### Sheets that contain tellurium: minimum direct gap, mean nearest-neighbour distance and energy above the bulk

The values in this table are minimum direct gap, mean nearest-neighbour distance and energy above the bulk for 8 sheets that contain tellurium, calculated in Quantum ESPRESSO 7.5 at the PBE+D3(BJ) level.

```
crystal           form  minimum direct gap (eV)  mean nearest-neighbour distance (Å)  energy above the bulk (J/m²)
BiTeI     single layer                    2.000                                3.118                         0.306
Al2TeSe       4 layers                    1.383                                2.548                         0.316
Ga2TeSe   single layer                    1.248                                2.513                         0.322
ZnPbTe2       2 layers                    1.241                                2.764                         0.342
HgPbTe2       2 layers                    0.486                                2.905                         0.371
InSbTe2S  single layer                    0.861                                2.846                         0.400
Bi2TeSeS      2 layers                    0.548                                2.941                         0.460
BiSbTe3       3 layers                    0.351                                3.059                         0.486
```

If you compare energies above the bulk and minimum direct gaps, the crystals with the higher energies above the bulk mostly have the smaller minimum direct gaps. InSbTe2S and HgPbTe2 are a case where the trend breaks. Although InSbTe2S has the higher energy above the bulk, at 0.400 J/m² versus 0.371 J/m², its minimum direct gap is larger, at 0.861 eV versus 0.486 eV.